Crystals of space group P-4m2: band gaps

Below are band gaps of 8 crystals of space group P-4m2. None of the values is measured. They were computed in FLEUR MaX-R8.1 with WC. Before these calculations, each structure was relaxed with PBEsol. The mean atomic mass column needs no calculation. The formula alone fixes it.

```
crystal	band gap (eV)	mean atomic mass (u)
B2SbN	0.00	39.3
Hf3SnO8	2.59	65.2
Hf3GeO8	1.18	61.3
ZrTiO4	2.38	33.8
Hf3SiO8	1.89	57.6
Si3Ge	0.26	39.2
MnCo4Ni3	0.00	58.3
AlBAs2	0.57	46.9
```

Down one group: Hf3SiO8 1.89 eV, Hf3GeO8 1.18 eV, Hf3SnO8 2.59 eV. The band gap does not change in one direction throughout. The mean atomic mass and the band gap show no clear relation in this table.